**Band gaps of crystals of space group Amm2 that contain oxygen**

The table below lists the band gaps of 7 crystals of space group Amm2 that contain oxygen, calculated with PBE in ABINIT. All crystal structures had first been relaxed with PBEsol, and the calculations were then carried out on those structures. The mean atomic mass in the table is not a result of the calculations but follows directly from the formula.

```
crystal    mean atomic mass (u)  band gap (eV)
SrTiO3                    36.70          1.943
Hf2NbSnO8                 58.05          0.000
Li2TaNbO6                 38.37          3.449
ZrHf2NbO8                 55.76          0.000
IrMoO5                    52.60          0.000
ZnBe3O4                   19.55          3.653
RbNbO3                    45.27          2.212
```

We can see a general tendency here: where the mean atomic mass is higher, the band gap is mostly smaller. The tendency does not hold for Li2TaNbO6 and SrTiO3. With a higher mean atomic mass (38.37 u against 36.70 u), Li2TaNbO6 still has a larger band gap (3.449 eV against 1.943 eV).